### Results for crystals that contain cobalt, density and volume per atom

Below are the density and volume per atom for 12 crystals that contain cobalt, calculated with PBEsol as implemented in VASP. Unlike the other columns, the mean atomic mass is simply worked out from the formula.

| crystal | density (g/cm³) | volume per atom (Å³) | mean atomic mass (u) |
|---|---|---|---|
| Ta3Nb3Co2S12 (P321) | 6.9 | 16.0 | 66 |
| ZnCoAsBr (R3m) | 5.9 | 19.5 | 70 |
| HfCoB2 (I-4m2) | 10.5 | 10.2 | 65 |
| Co3PtSi2Ge2 (Pm) | 9.2 | 12.9 | 72 |
| Co2Cu2N (P4/mmm) | 8.2 | 10.5 | 52 |
| Cs2CoS2 (Ibam) | 4.3 | 29.7 | 78 |
| Co5Ni2Cu (P3m1) | 9.4 | 10.5 | 59 |
| Co2Ni2Pt3Ru (P4mm) | 15.2 | 12.6 | 115 |
| Al3In3Co2Ag2 (Pm) | 7.3 | 17.3 | 76 |
| TiCo4Ir2W (Amm2) | 14.4 | 12.3 | 106 |
| Nb2AlCo7Mo3 (R3m) | 9.3 | 12.5 | 70 |
| CoNiGe2 (Pmm2) | 8.7 | 12.6 | 66 |

As a rough rule in this table, the density is lower for crystals whose volume per atom is larger, although not every pair follows it. The trend breaks for Co2Ni2Pt3Ru relative to Co2Cu2N, where a larger volume per atom (12.6 Å³ rather than 10.5 Å³) comes with a density that is higher, namely 15.2 g/cm³ rather than 8.2 g/cm³. The higher density of Co2Ni2Pt3Ru is explained entirely by its heavier atoms. Its mean atomic mass is 115 u, against 52 u for Co2Cu2N, and since density is that mass divided by the volume per atom, this outweighs the larger volume per atom of Co2Ni2Pt3Ru.